## Heat capacity at 300 K and minimum optical phonon frequency of elemental crystals

Here we have 17 elemental crystals, and for each one the table lists the heat capacity at 300 K and minimum optical phonon frequency, all calculated with r2SCAN in VASP.

```
crystal  structure  isobaric heat capacity at 300 K (J/(K·mol of atoms))  min. optical phonon at Γ (cm⁻¹)
Sn            Cmcm                                                 24.19                             17.5
Pd        P6_3/mmc                                                 25.89                             49.4
Ge        P4_2/mnm                                                 23.19                             53.0
Pd            R-3m                                                 25.95                             57.7
Te             R-3                                                 24.96                             60.8
Ge        P4_32_12                                                 23.41                             63.4
Cu        P6_3/mmc                                                 24.32                             77.5
Te          P3_121                                                 25.14                             82.3
Rh        P6_3/mmc                                                 24.96                             90.6
Ir            R-3m                                                 25.11                            100.1
Cu            R-3m                                                 24.31                            101.2
Rh            R-3m                                                 25.03                            117.5
Ir             hcp                                                 25.27                            122.2
Nb           Fd-3m                                                 24.41                            125.3
Sc             hcp                                                 25.08                            127.8
Ti             hcp                                                 24.09                            147.2
Os             hcp                                                 24.25                            166.9
```

If we look down the minimum optical phonon frequency column, Os has the highest minimum optical phonon frequency, 166.9 cm⁻¹, while Sn has the lowest minimum optical phonon frequency, 17.5 cm⁻¹. Sorting these crystals by minimum optical phonon frequency tells us nothing clear about their heat capacity at 300 K.